Listed below are 12 crystals that contain zirconium together with their density of states near the Fermi level and mean nearest-neighbour distance. All values were obtained from PBE calculations performed in VASP.

| crystal | structure | DOS within 0.2 eV of the Fermi level (states/eV per atom) | mean nearest-neighbour distance (Å) |
|---|---|---|---|
| Zr2HfC3 | P-3m1 | 0.15 | 2.340 |
| ZrTi2C3 | P-3m1 | 0.15 | 2.219 |
| Zr4WC5 | R-3m | 0.24 | 2.301 |
| ZrHfCN | Cm | 0.24 | 2.296 |
| Zr4HfC2N3 | Cm | 0.25 | 2.293 |
| Zr2HfN3 | P-3m1 | 0.32 | 2.273 |
| ZrTaN2 | P4/mmm | 0.42 | 2.251 |
| ZrHfPtP | P2_1/m | 0.48 | 2.609 |
| ZrHf2MoSi4 | Pmmm | 0.58 | 2.666 |
| ZrTaSi2 | R-3m | 0.58 | 2.611 |
| MgZr4AlC2 | P-6m2 | 0.62 | 2.517 |
| Zr4Hf3In | Pmm2 | 0.90 | 3.136 |

Values of the mean nearest-neighbour distance lie between 2.219 Å, for ZrTi2C3, and 3.136 Å, for Zr4Hf3In. Crystals with a higher density of states near the Fermi level tend to have a larger mean nearest-neighbour distance as well, although the relation is not strict. ZrTaN2 and Zr2HfC3 run against the tendency: with a density of states near the Fermi level of 0.42 states/eV per atom against 0.15 states/eV per atom, ZrTaN2 has the higher density of states near the Fermi level, whereas its mean nearest-neighbour distance, 2.251 Å against 2.340 Å, is smaller.